This table holds calculated work function and surface energy for 11 films with (110) faces. The calculations used PBEsol as implemented in GPAW.

```
crystal,crystal structure,film,work function (eV),surface energy (J/m²)
IrRu(110),P4/mmm,3.8 Å,5.399,3.44
CuAu3(110),P4/mmm,4.1 Å,5.319,1.30
Au(110),fcc,8.7 Å,5.084,1.23
Pd(110),fcc,8.2 Å,4.901,2.00
AlNi(110),CsCl type,22.3 Å,4.852,1.79
ZnCu(110),CsCl type,10.3 Å,4.774,1.40
ZrHfZn(110),I4mm,9.1 Å,4.181,1.88
HfTiSi4(110),F222,8.4 Å,4.165,2.38
Mo6C5(110),C2/m,13.2 Å,4.034,2.12
HfC(110),rock salt,4.9 Å,3.721,4.00
LaSb(110),rock salt,6.8 Å,3.528,1.09
```

In this set, the surface energy is no guide to the work function. Mean work function: 4.022 eV for the 3 crystals that contain hafnium, 4.736 eV for the rest. For IrRu(110) the work function is 5.399 eV, the largest work function listed. For LaSb(110) it is 3.528 eV, the smallest work function listed.